For this part of the work we calculated the density and volume per atom of 7 crystals that contain lutetium, using PBE as implemented in VASP, and the results are collected in the table below. Unlike the other columns, the mean atomic mass was not calculated but taken from the formula of each crystal.

| crystal | mean atomic mass (u) | density (g/cm³) | volume per atom (Å³) |
|---|---|---|---|
| LuYAs2 (P4/mmm) | 103 | 7.2 | 23.98 |
| LuGe3O (P4/mmm) | 82 | 7.2 | 18.80 |
| Lu3NbF (Pm-3m) | 127 | 9.9 | 21.38 |
| Lu3Au (Fm-3m) | 180 | 12.1 | 24.78 |
| Lu3Sc2O (P-6m2) | 105 | 7.4 | 23.69 |
| Lu2BiN2 (I4/mmm) | 117 | 10.0 | 19.44 |
| LuTa2Ag (P4/nmm) | 161 | 13.1 | 20.49 |

In most cases, the crystals whose density is higher are also those whose mean atomic mass is higher. Against this trend, Lu2BiN2 combines a higher density than Lu3NbF (10.0 g/cm³ versus 9.9 g/cm³) with a mean atomic mass that is lower (117 u versus 127 u). Throughout this work the density is taken as the mean atomic mass over the volume per atom. For masses in u and volumes in Å³, this ratio times 1.6605 is the density in g/cm³. With PBE, the calculated volumes are generally a little above the measured values, so the densities are somewhat underestimated.